Calculated change in volume per atom and distance to the site's neighbours for 15 germanium-doped crystals. Method: PET-MAD-S 1.6+D3(BJ). Code: UPET 0.3.1.

\begin{tabular}{lrrrr}
\hline
crystal & crystal structure & defect & change in volume (\%) & mean distance to neighbours (Å) \\
\hline
GaCuTe2 & I-42d & Ge-doped, cell of 32 atoms & 0.51 & 2.685 \\
AlGaIn2Sb4 & Cm & Ge-doped, cell of 32 atoms & 0.25 & 2.682 \\
In3CuP2Te2 & P-4m2 & Ge-doped, cell of 32 atoms & 0.65 & 2.557 \\
InAlSb2 & P-4m2 & Ge-doped, cell of 32 atoms & -1.36 & 2.528 \\
Al2Ga5As7 & R3m & Ge-doped, cell of 42 atoms & 0.29 & 2.454 \\
GaAlSb2 & R3m & Ge-doped, cell of 64 atoms & -0.68 & 2.447 \\
Al3Ga3Sb5As & Cm & Ge-doped, cell of 24 atoms & -1.96 & 2.433 \\
AlGaSbAs & P3m1 & Ge-doped, −2\% biaxial strain in the (0001) plane, cell of 36 atoms & -0.52 & 2.397 \\
Ga4AsP3 & Amm2 & Ge-doped, cell of 32 atoms & 0.09 & 2.375 \\
Ga2AsP & Pm & Ge-doped, cell of 24 atoms & 0.20 & 2.375 \\
AlIn3P4 & P-43m & Ge-doped, cell of 32 atoms & 0.07 & 2.367 \\
Ga5AsP4 & Cm & Ge-doped, cell of 30 atoms & 0.07 & 2.350 \\
ScAlN2 & R-3m & Ge-doped, cell of 28 atoms & 0.67 & 2.058 \\
GaIn3N4 & Cm & Ge-doped, +1.2\% biaxial strain in the (001) plane, cell of 32 atoms & -0.07 & 1.947 \\
Al2InN3 & Cmc2\_1 & Ge-doped, cell of 24 atoms & 0.43 & 1.896 \\
\hline
\end{tabular}

Checked distance to the site's neighbours against change in volume per atom. No clear relation in this set. Ge-doped In3CuP2Te2 and Ge-doped InAlSb2 have nearly the same distance to the site's neighbours (2.557 Å and 2.528 Å). Their changes in volume per atom differ clearly: 0.65 % and −1.36 %. 5 crystals contain antimony. Their mean change in volume per atom is −0.85 %. The others average 0.29 %.